# Table of electron affinity, ionisation energy and band gap for films that contain oxygen

We calculated the electron affinity, ionisation energy and band gap of 12 films that contain oxygen with PBE0@PBE as implemented in GPAW 26.7.0, and the values are collected in the table. Prior to these calculations, the structures were relaxed with PBEsol.

| crystal | crystal structure | film | electron affinity (eV) | ionisation energy (eV) | band gap (eV) |
|---|---|---|---|---|---|
| CdSnO3(11-20) | R-3 | 5.5 Å | 4.9 | 8.3 | 3.42 |
| SnSiO4(110) | C222_1 | 5.1 Å | 4.8 | 10.0 | 5.19 |
| SiO2(0001) | P3_121 | 7.3 Å | 4.0 | 10.3 | 6.30 |
| ZnO(001) | rock salt | 12.8 Å | 3.6 | 6.9 | 3.31 |
| AlInO3(10-10) | P6_3/mmc | 8.5 Å | 3.6 | 7.4 | 3.75 |
| LiNbO3(11-20) | R3c | 7.7 Å | 3.2 | 8.7 | 5.46 |
| SiGeO4(100) | P2_1 | 4.4 Å | 3.2 | 10.1 | 6.99 |
| Mg2SnO4(010) | Pbam | 4.9 Å | 2.6 | 8.0 | 5.36 |
| HfSO(001) | P2_13 | 8.4 Å | 2.1 | 6.1 | 4.04 |
| HfO2(100) | Pca2_1 | 10.4 Å | 2.1 | 8.8 | 6.70 |
| Y2O3(0001) | R-3c | 7.5 Å | 0.8 | 5.8 | 5.02 |
| YNbO4(001) | P2_1 | 15.8 Å | 0.6 | 5.1 | 4.51 |

- Crystals with a larger band gap generally had a higher ionisation energy, although the trend was not strict.
- An exception was Y2O3(0001), whose band gap of 5.02 eV exceeded the 3.42 eV of CdSnO3(11-20), while its ionisation energy of 5.8 eV was lower than the 8.3 eV of CdSnO3(11-20).
- Of the crystals in the table, SiGeO4(100) had the largest band gap (6.99 eV) and ZnO(001) the smallest band gap (3.31 eV).
- A mean band gap of 6.16 eV was found for the 3 crystals that contain silicon, against 4.62 eV for the others.